This table holds mean nearest-neighbour distance and density of 9 crystals that contain rhenium, each computed with LDA using GPAW.

| crystal | structure | mean nearest-neighbour distance (Å) | density (g/cm³) |
|---|---|---|---|
| ReWS4 | P-6m2 | 2.3792 | 8.24 |
| Al2Re | P6_3/mmc | 2.5082 | 8.41 |
| ReSeS | P-3m1 | 2.4097 | 9.42 |
| ReSeS | P-6m2 | 2.4413 | 9.48 |
| NbReB4 | P-6m2 | 1.9141 | 9.87 |
| Ti2FeRe | P4/mmm | 2.5860 | 10.53 |
| Ga2Re | P6_3/mmc | 2.4776 | 11.59 |
| TiRe | CsCl type | 2.6482 | 13.59 |
| Ru9Re | P-6m2 | 2.6136 | 13.86 |

The mean nearest-neighbour distance ranges from 1.9141 Å for NbReB4 to 2.6482 Å for TiRe. Where the mean nearest-neighbour distance is larger, the density is higher in most cases. The comparison between Al2Re and NbReB4 breaks the pattern. The mean nearest-neighbour distance is 2.5082 Å for Al2Re and 1.9141 Å for NbReB4, but the density of Al2Re, 8.41 g/cm³, is lower than the 9.87 g/cm³ found for NbReB4.